# Surface energy and band gap for films that contain caesium

The surface energy and band gap given here for 20 films that contain caesium come from PBEsol calculations in VASP 6.6.1.

```
crystal         crystal structure    film  surface energy (J/m²)  band gap (eV)
CsC8(10-10)                P6/mmm  17.2 Å                  2.573            0.0
CsCl(110)               CsCl type  14.4 Å                  0.168            4.5
CsRb(010)                  P2_1/m  16.8 Å                  0.077            0.0
Cs2GeCS(11-20)              P-6m2   5.3 Å                 -0.373            0.0
Cs2SnCl6(111)               Fm-3m  17.9 Å                  0.067            2.7
Cs2PtF6(110)                Fm-3m   6.3 Å                  0.135            2.7
Cs2TiCl6(111)               Fm-3m  17.6 Å                  0.069            2.3
CsGaSe3(010)               P2_1/c   6.4 Å                  0.109            2.0
Cs2RbI3(110)               I4/mmm   3.8 Å                  0.089            3.9
CsHClF(010)                  Ima2   6.9 Å                  0.116            5.1
CsI(110)                rock salt   5.4 Å                  0.134            3.9
CsF(110)                rock salt  17.1 Å                  0.264            4.5
CsRbCl2(110)               P4/mmm  13.5 Å                  0.095            4.6
Cs5Br4Cl(100)                I4/m  16.9 Å                  0.131            4.1
Cs2HfCl6(111)               Fm-3m   6.0 Å                  0.063            4.3
Cs2IF(100)                 P4/mbm  17.4 Å                  0.129            2.6
CsNa3O2(100)                 C2/m  20.1 Å                  0.239            1.3
CsScF4(100)                 I-4m2  12.2 Å                 -0.101            5.5
CsKMnH6(110)                F-43m  12.0 Å                  0.136            1.9
CsO2(001)                  I4/mmm  14.3 Å                  0.113            0.0
```

CsC8(10-10) has the highest surface energy in the table (2.573 J/m²), Cs2GeCS(11-20) the lowest surface energy (-0.373 J/m²). No clear link between band gap and surface energy appears here.